## Crystals that contain nickel: band gap and net spin moment per atom

For 17 crystals that contain nickel, the table gives band gap and net spin moment per atom. The values come from HSE06 calculations that I run in the unnamed plane-wave code. The geometries are those relaxed with PBE, a separate step with another method. No calculation goes into the mean atomic mass. The formula fixes it.

| crystal | mean atomic mass (u) | band gap (eV) | net moment per atom (μB) |
|---|---|---|---|
| La2NiS4 (I4/mmm) | 66.4 | 0.000 | 0.102 |
| Rb3KNiHgO4 (Amm2) | 61.9 | 3.771 | 0.200 |
| Cs2CoNiCl6 (P-3m1) | 59.6 | 4.236 | 0.500 |
| NiSnPF (P4/mmm) | 56.8 | 0.000 | 0.299 |
| CsRbNi2Cl6 (P-6m2) | 54.8 | 4.200 | 0.400 |
| RbNiCl3 (P6_3/mmc) | 50.1 | 4.151 | 0.400 |
| Ni8CN (Fm-3m) | 49.6 | 0.000 | 0.329 |
| Fe14CoNiN4 (I4/mmm) | 47.8 | 0.000 | 2.102 |
| CdNi3Ge4O8 (Pm) | 44.2 | 0.000 | 0.375 |
| RbK3Ni2O4 (Amm2) | 38.4 | 3.738 | 0.400 |
| NiO (R-3m) | 37.3 | 4.447 | 0.000 |
| K2NiO2 (I4/mmm) | 33.8 | 3.686 | 0.400 |
| TiZnNiO4 (Imma) | 33.7 | 2.583 | 0.286 |
| CoNiO3 (R3c) | 33.1 | 0.000 | 0.200 |
| ZrNiF6 (Fm-3m) | 33.0 | 6.325 | 0.250 |
| MnNiO3 (R-3) | 32.3 | 3.058 | 0.200 |
| V2MnNiO7 (C2) | 29.8 | 1.614 | 0.636 |

Here the mean atomic mass and the band gap seem unrelated, at least in any way the table makes clear. Nearly the same band gap, 3.771 eV for Rb3KNiHgO4 and 3.738 eV for RbK3Ni2O4, comes here with clearly different values of mean atomic mass: 61.9 u and 38.4 u. The mean band gap is 4.196 eV among the crystals that contain chlorine (there are 3) and 2.087 eV among the others.